**Calculated mean nearest-neighbour distance and surface energy across films that contain oxygen**

The mean nearest-neighbour distance and surface energy of 12 films that contain oxygen fill the table below. None of these numbers is measured. UPET computes them all with PET-MAD-S 1.6.

```
crystal           crystal structure    film  mean nearest-neighbour distance (Å)  surface energy (J/m²)
GaPO4(110)                   C222_1   5.0 Å                                 1.59                   0.61
Na2SO4(010)                    Fddd  12.2 Å                                 1.71                   0.49
TiWO5(100)                   Pmn2_1   9.4 Å                                 1.78                   0.81
BiVO4(001)                   I4_1/a   8.8 Å                                 1.82                   0.48
AlCoO3(11-20)                   R-3   9.6 Å                                 1.83                   2.30
IrMoO5(010)                    Amm2   9.9 Å                                 1.86                   0.86
AlInCu2O4(11-20)              P-3m1   7.8 Å                                 1.87                   0.95
MgZnO2(100)                  Pmn2_1   4.9 Å                                 1.90                   1.38
CaSb2O6(11-20)                P-31m   5.3 Å                                 1.96                   1.41
ZrHfO4(110)                  I4_1/a   7.1 Å                                 2.02                   1.23
In2O3(0001)                    R-3c   7.4 Å                                 2.06                   1.32
Na3In2CoO6(010)                C2/m  14.1 Å                                 2.09                   1.51
```

- Na3In2CoO6(010) has the largest mean nearest-neighbour distance in the table, 2.09 Å, while GaPO4(110) has the smallest, 1.59 Å.
- Where the mean nearest-neighbour distance is larger, the surface energy tends to be higher too.
- Compare ZrHfO4(110) with AlCoO3(11-20). The mean nearest-neighbour distance is larger for ZrHfO4(110), 2.02 Å against 1.83 Å, and still the surface energy of ZrHfO4(110) is lower: 1.23 J/m² against 2.30 J/m².
- Compare BiVO4(001) and AlCoO3(11-20): almost equal in mean nearest-neighbour distance (1.82 Å and 1.83 Å), they part ways in surface energy (0.48 J/m² and 2.30 J/m²).